This table holds calculated bulk modulus and Young's modulus for 13 crystals that contain indium. The calculations were done in VASP at the PBEsol level.

```json
[
  {"crystal": "In2IBr (C2/m)", "bulk modulus (GPa)": 21, "Young's modulus (GPa)": 25.6},
  {"crystal": "InTe (Immm)", "bulk modulus (GPa)": 49, "Young's modulus (GPa)": 63.6},
  {"crystal": "In4As3N (P-43m)", "bulk modulus (GPa)": 67, "Young's modulus (GPa)": 67.5},
  {"crystal": "InAg2Au (P4/mmm)", "bulk modulus (GPa)": 115, "Young's modulus (GPa)": 72.1},
  {"crystal": "Ga3InSbAs3 (Cm)", "bulk modulus (GPa)": 60, "Young's modulus (GPa)": 83.8},
  {"crystal": "Al2In4As3P3 (Pmm2)", "bulk modulus (GPa)": 67, "Young's modulus (GPa)": 84.8},
  {"crystal": "Al2InP3 (P3m1)", "bulk modulus (GPa)": 79, "Young's modulus (GPa)": 103.4},
  {"crystal": "Al2InPN2 (P3m1)", "bulk modulus (GPa)": 124, "Young's modulus (GPa)": 132.2},
  {"crystal": "NaInO2 (R-3m)", "bulk modulus (GPa)": 99, "Young's modulus (GPa)": 146.2},
  {"crystal": "Sc3Al2InN6 (P31m)", "bulk modulus (GPa)": 151, "Young's modulus (GPa)": 150.9},
  {"crystal": "AlIn3N4 (Pmm2)", "bulk modulus (GPa)": 148, "Young's modulus (GPa)": 169.3},
  {"crystal": "AlInO3 (R-3c)", "bulk modulus (GPa)": 197, "Young's modulus (GPa)": 203.0},
  {"crystal": "AlInO3 (R-3)", "bulk modulus (GPa)": 199, "Young's modulus (GPa)": 237.2}
]
```

Of the crystals in the table, AlInO3 (R-3) has the highest Young's modulus (237.2 GPa) and In2IBr the lowest (25.6 GPa). In most cases, the crystals with a higher Young's modulus are also those with a higher bulk modulus. Compare Al2In4As3P3 with InAg2Au. The Young's modulus of Al2In4As3P3 is higher (84.8 GPa against 72.1 GPa), while its bulk modulus is lower (67 GPa against 115 GPa), contrary to the tendency. The mean Young's modulus is 195.5 GPa for the 3 crystals that contain oxygen and 95.3 GPa for all others.